**Crystals of space group C2/m compared by mean nearest-neighbour distance and formation energy**

Computed with MACE-MPA-0 (MACE): mean nearest-neighbour distance and formation energy for 14 crystals of space group C2/m.

```
crystal,mean nearest-neighbour distance (Å),formation energy (eV/atom)
Co2Pd,2.53,0.0785
Ni12PdPt2,2.49,0.0416
Ni2Cu5,2.52,0.0100
W6Mo,2.74,0.0001
Al4Co3,2.39,-0.2313
Ga2AsP,2.37,-0.2499
Co3Pt2Si10,2.32,-0.4643
TiZnTl2S4,2.58,-0.7435
ZnCd3O4,2.27,-1.1912
Li2ScSbS4,2.64,-1.2143
Hf2CrN3,2.16,-1.3077
Zr3CN2,2.30,-1.5078
Sr2HfTaO6,2.16,-3.2669
HfTiO4,1.95,-3.4510
```

- Crystals with a higher formation energy mostly have a larger mean nearest-neighbour distance too.
- One exception is Al4Co3. Its formation energy is higher than that of Li2ScSbS4 (-0.2313 eV/atom vs -1.2143 eV/atom), but its mean nearest-neighbour distance is smaller (2.39 Å vs 2.64 Å).
- At 2.74 Å, the mean nearest-neighbour distance of W6Mo is the largest here. The mean nearest-neighbour distance of HfTiO4, 1.95 Å, is the smallest.